Calculations with BLYP in Quantum ESPRESSO gave the degree of spin polarisation near the Fermi level, maximum atomic spin moment and density of states near the Fermi level of 6 crystals of three elements, which are collected in the table below. Before these calculations, the structures had been relaxed using PBE.

```
crystal          degree of spin polarisation (%)  max. spin moment of an atom (μB)  DOS within 0.2 eV of the Fermi level (states/eV per atom)
MgFeO3 (R-3)                                 100                              1.61                                                      0.597
Na2VF6 (P-31m)                               100                              0.79                                                      0.698
Na2VF6 (P-3m1)                               100                              0.79                                                      0.678
TiAl2Co (P3m1)                                30                              0.55                                                      0.778
TiIrO3 (R3c)                                  68                              0.41                                                      0.650
NbCo6Mo (P-6m2)                               10                              0.35                                                      0.903
```

The largest maximum atomic spin moment in the table was that of MgFeO3 (1.61 μB), and the smallest was that of NbCo6Mo (0.35 μB). A higher degree of spin polarisation near the Fermi level was usually found in the crystals whose maximum atomic spin moment was larger. One exception was TiAl2Co, whose maximum atomic spin moment of 0.55 μB was larger than the 0.41 μB of TiIrO3, while its degree of spin polarisation near the Fermi level, 30 %, was lower than that of TiIrO3, 68 %.